## Results for films with (001) faces that contain iodine: electron affinity and band gap

The electron affinity and band gap shown here for 9 films with (001) faces that contain iodine come from HSE06@PBE calculations run in GPAW. For the structures, we relied on a prior relaxation with r2SCAN.

```
crystal       crystal structure                     film  electron affinity (eV)  band gap (eV)
CaI2(001)                  Pnnm                   13.7 Å                    1.96          4.783
CsI(001)                      –  12 Å, Cs at the surface                    1.31          4.779
CsBaI3(001)                Pnma                   10.1 Å                    1.51          4.664
CsRb2I3(001)                  –  12 Å, Rb at the surface                    1.68          4.575
CsK2I3(001)                   –   12 Å, K at the surface                    1.92          4.438
CsI3(001)                  Pnma                   10.1 Å                    3.78          2.764
InI(001)                   Cmcm                   11.7 Å                    3.34          2.323
CsAg2I3(001)                  –  12 Å, Ag at the surface                    5.27          1.851
AuTeI(001)               P2_1/c                   14.3 Å                    4.76          1.653
```

On the whole, a larger electron affinity goes along with a smaller band gap in this table. Compare CaI2(001) with CsBaI3(001). Although the electron affinity of CaI2(001) is larger (1.96 eV against 1.51 eV), its band gap is larger, at 4.783 eV against 4.664 eV. At 4.783 eV, the band gap of CaI2(001) is the largest band gap here. The smallest band gap is that of AuTeI(001), at 1.653 eV.